Minimum direct gap and electron affinity of films that contain phosphorus from calculation

This table holds calculated values, not measured ones: the minimum direct gap and electron affinity of 7 films that contain phosphorus, obtained with PBE+D3(BJ) in VASP. The crystal structures used here had already been relaxed with r2SCAN.

| crystal | crystal structure | film | minimum direct gap (eV) | electron affinity (eV) |
|---|---|---|---|---|
| CuPN2(110) | I-42d | 7.7 Å | 1.615 | 4.150 |
| In5Sb2P3(11-20) | R3m | 4.3 Å | 1.649 | 3.635 |
| AlP(110) | zinc blende | 17.4 Å | 1.571 | 4.477 |
| Cd2PI(11-20) | P3m1 | 8.7 Å | 1.355 | 3.913 |
| Al5SbAs3P(11-20) | R3m | 8.1 Å | 1.283 | 4.175 |
| AlInSbP(11-20) | R3m | 6.5 Å | 0.566 | 4.622 |
| Al5AsP4(100) | Imm2 | 3.9 Å | 2.358 | 3.707 |

The electron affinity ranges from 3.635 eV for In5Sb2P3(11-20) to 4.622 eV for AlInSbP(11-20). As a tendency, the electron affinity falls as the minimum direct gap rises in this table. The tendency does not hold for CuPN2(110) and Cd2PI(11-20). The minimum direct gap of CuPN2(110) is 1.615 eV and that of Cd2PI(11-20) is 1.355 eV, but the electron affinity of CuPN2(110), 4.150 eV, is larger than the 3.913 eV of Cd2PI(11-20). The 4 crystals that contain aluminium have a mean electron affinity of 4.245 eV, the others one of 3.899 eV.